## Crystals of space group Fm-3m, calculated maximum atomic spin moments

The table lists maximum atomic spin moments for 8 crystals of space group Fm-3m, calculated with HSE06 in VASP. Geometries come from an earlier relaxation with PBEsol. The mean atomic mass column comes from the formula, not from the calculations.

| crystal | max. spin moment of an atom (μB) | mean atomic mass (u) |
|---|---|---|
| Ca2TiMnO6 | 2.81 | 27.9 |
| Sr2TiMnO6 | 2.84 | 37.4 |
| Rb2CrF6 | 2.02 | 37.4 |
| Cs2TiInH6 | 0.87 | 43.5 |
| La2AlFeO6 | 4.18 | 45.7 |
| Ba2TiMnO6 | 2.90 | 47.3 |
| Ba2TaFeO6 | 4.23 | 60.7 |
| Rb2DyCuCl6 | 4.91 | 61.0 |

Rb2DyCuCl6 has the largest maximum atomic spin moment at 4.91 μB. Cs2TiInH6 has the smallest maximum atomic spin moment at 0.87 μB. On the whole, maximum atomic spin moment follows mean atomic mass: the higher the mean atomic mass, the larger the maximum atomic spin moment, with exceptions. Cs2TiInH6 and Ca2TiMnO6 go against this: Cs2TiInH6 has the higher mean atomic mass (43.5 u against 27.9 u) but the smaller maximum atomic spin moment (0.87 μB against 2.81 μB). Ca2TiMnO6 2.81 μB, Sr2TiMnO6 2.84 μB, Ba2TiMnO6 2.90 μB: going down the group, maximum atomic spin moment increases each time.

These results do not tell whether every crystal here can be made, and some exist only on paper.